## Results for crystals that contain phosphorus: density and mean nearest-neighbour distance

We calculated the density and mean nearest-neighbour distance of 15 crystals that contain phosphorus with r2SCAN+D4 in the unnamed code and give the results in the table.

| crystal | density (g/cm³) | mean nearest-neighbour distance (Å) |
|---|---|---|
| AlSb2AsP2 (P3m1) | 3.90 | 2.499 |
| Al2In4SbAs3P2 (P1) | 4.86 | 2.485 |
| KP3 (I4/mcm) | 1.18 | 2.483 |
| AlP (wurtzite) | 2.36 | 2.363 |
| In3P2N (P3m1) | 5.30 | 2.355 |
| GaP (wurtzite) | 4.18 | 2.349 |
| Ga2AsP (P2_1/m) | 4.76 | 2.347 |
| Ga8As4P3N (R3m) | 5.01 | 2.259 |
| AgSi2P3 (Cm) | 3.71 | 2.256 |
| CuAgSi4P6 (Cm) | 3.53 | 2.242 |
| Ga2PN (P-6m2) | 4.37 | 2.088 |
| AlB2P3 (P-6m2) | 2.42 | 2.011 |
| BP (zinc blende) | 3.00 | 1.957 |
| BiSbAsPO8 (Pm) | 5.60 | 1.689 |
| B2PN (Amm2) | 2.19 | 1.578 |

Of the crystals in the table, BiSbAsPO8 has the highest density, 5.60 g/cm³, and KP3 the lowest, 1.18 g/cm³. Knowing the density of a crystal in this set says little about its mean nearest-neighbour distance. The mean density is 4.83 g/cm³ for the 5 crystals that contain arsenic and 3.22 g/cm³ for those that do not.